This table covers 9 films with (11-20) faces. For each crystal it gives the mean nearest-neighbour distance and surface energy. The values come from calculations with MACE-MPA-0 in MACE 0.3.16.

| crystal | crystal structure | film | mean nearest-neighbour distance (Å) | surface energy (J/m²) |
|---|---|---|---|---|
| Al3In2As5(11-20) | R3m | 8.3 Å | 2.51 | 0.499 |
| Ga2AsP(11-20) | P3m1 | 7.8 Å | 2.38 | 0.562 |
| Al2PN(11-20) | R3m | 7.0 Å | 1.98 | 0.637 |
| Al3AsP2(11-20) | P3m1 | 3.9 Å | 2.33 | 0.691 |
| BaMnO3(11-20) | P6_3/mmc | 8.6 Å | 2.08 | 0.861 |
| LiPt(11-20) | WC type | 5.5 Å | 2.63 | 1.488 |
| LiGaO2(11-20) | R-3m | 4.4 Å | 1.92 | 1.543 |
| TiAl(11-20) | WC type | 10.0 Å | 2.75 | 1.564 |
| YScAlN3(11-20) | P3m1 | 4.7 Å | 2.05 | 2.120 |

There is no clear link between the surface energy and the mean nearest-neighbour distance in this set.